**Values of change in volume per atom, distance to the site's neighbours and density of states near the Fermi level obtained for point defects in crystals that contain manganese**

The following table contains the change in volume per atom, distance to the site's neighbours and density of states near the Fermi level of 12 point defects in crystals that contain manganese. These values were obtained by calculation with PBEsol, run in Quantum ESPRESSO.

| crystal | crystal structure | defect | change in volume (%) | mean distance to neighbours (Å) | DOS within 0.4 eV of the Fermi level (states/eV per atom) |
|---|---|---|---|---|---|
| MnCoNi3Pt3 | P4mm | 16.7% Fe | -1.785 | 2.587 | 1.1 |
| MnAl6 | Cmcm | Ru-doped, cell of 28 atoms | 0.874 | 2.582 | 0.3 |
| MnZn | CsCl type | 6.25% Ga | -0.212 | 2.530 | 0.6 |
| MnFe2 | CdI2 type | 11.1% Al | 1.673 | 2.518 | 1.3 |
| MnCo | CsCl type | Pt-doped, cell of 32 atoms | 2.082 | 2.518 | 0.9 |
| Mn3Fe3Si2 | P-6m2 | 25% Ga | 1.918 | 2.517 | 1.0 |
| Mn2ZnS4 | spinel | In-doped, cell of 28 atoms | 2.120 | 2.436 | 0.6 |
| MnRhAs | P-62m | 11.1% Cu | -0.339 | 2.431 | 0.5 |
| MnFe | CsCl type | 6.25% Ni | 0.004 | 2.416 | 1.4 |
| MnBe2Co | Heusler | Al-doped, cell of 32 atoms | 1.863 | 2.392 | 0.4 |
| TiMn2 | P6_3/mmc | 12.5% Cr | 0.892 | 2.382 | 1.2 |
| MnB2 | P6/mmm | V-doped, cell of 24 atoms | 0.463 | 2.257 | 0.3 |

The values did not reveal any clear connection between the distance to the site's neighbours and the change in volume per atom. For In-doped Mn2ZnS4 and MnRhAs with 11.1% Cu, the distance to the site's neighbours was close (2.436 Å and 2.431 Å), whereas the change in volume per atom was not: 2.120 % for In-doped Mn2ZnS4 and -0.339 % for MnRhAs with 11.1% Cu.